## Calculated Drude plasma energy, product of resistivity and mean free path and lattice parameter c of crystals of the WC type

The following data cover 8 crystals of the WC type. For each crystal they give the Drude plasma energy, product of resistivity and mean free path and lattice parameter c, calculated with r2SCAN in the unnamed plane-wave code.

| crystal | Drude plasma energy (eV) | resistivity × mean free path (×10⁻¹⁶ Ω m²) | c (Å) |
|---|---|---|---|
| AgIr | 6.168 | 8.73 | 4.830 |
| AuIr | 6.837 | 6.62 | 4.773 |
| LiAg | 7.747 | 9.33 | 4.444 |
| CuIr | 6.121 | 6.49 | 4.288 |
| MoSb | 4.332 | 15.41 | 3.570 |
| WSi | 3.900 | 18.00 | 3.487 |
| NbAs | 1.970 | 52.63 | 3.459 |
| VS | 4.602 | 9.35 | 3.071 |

AgIr shows the largest lattice parameter c in the table, with 4.830 Å. VS lies at the other end, with 3.071 Å. The data show a tendency for the Drude plasma energy and the lattice parameter c to move together. A crystal with a higher Drude plasma energy mostly has a larger lattice parameter c. The trend does not hold for LiAg relative to AgIr. The Drude plasma energy is higher for LiAg (7.747 eV) than for AgIr (6.168 eV). The lattice parameter c of LiAg (4.444 Å) is nonetheless smaller than that of AgIr (4.830 Å).